### Table of elastic constant C11 and mean nearest-neighbour distance for crystals of three elements

This table holds elastic constant C11 and mean nearest-neighbour distance for 11 crystals of three elements. The values come from PET-MAD-S 1.6 calculations in UPET.

| crystal | structure | C11 (GPa) | mean nearest-neighbour distance (Å) |
|---|---|---|---|
| Na7Pt4Sb | R3 | 21.9 | 2.738 |
| LuAgS2 | R-3m | 141.1 | 2.718 |
| ZrGa2Cu | P4/nmm | 156.6 | 2.660 |
| Pt4Si3Ge3 | P-6m2 | 173.1 | 2.505 |
| NaMoS3 | cubic perovskite | 180.4 | 2.568 |
| Y4PSe3 | Pm-3m | 185.5 | 2.869 |
| Pd6SiGe2 | P-6 | 207.5 | 2.502 |
| MoSiGe | I4mm | 349.1 | 2.602 |
| NaMoN3 | cubic perovskite | 411.6 | 2.135 |
| TiNb5N6 | P-6m2 | 488.9 | 2.191 |
| VWN2 | P-6m2 | 541.3 | 2.120 |

As a rule, a higher elastic constant C11 goes with a smaller mean nearest-neighbour distance in this table. Y4PSe3 runs against this: its elastic constant C11 is higher than that of ZrGa2Cu (185.5 GPa against 156.6 GPa), but its mean nearest-neighbour distance is larger (2.869 Å against 2.660 Å). Likewise, MoSiGe has a higher elastic constant C11 than Pt4Si3Ge3 (349.1 GPa against 173.1 GPa), while its mean nearest-neighbour distance is larger: 2.602 Å against 2.505 Å. The elastic constant C11 is highest for VWN2 (541.3 GPa) and lowest for Na7Pt4Sb (21.9 GPa). Mean elastic constant C11: 480.6 GPa for the 3 crystals that contain nitrogen, 176.9 GPa for the rest.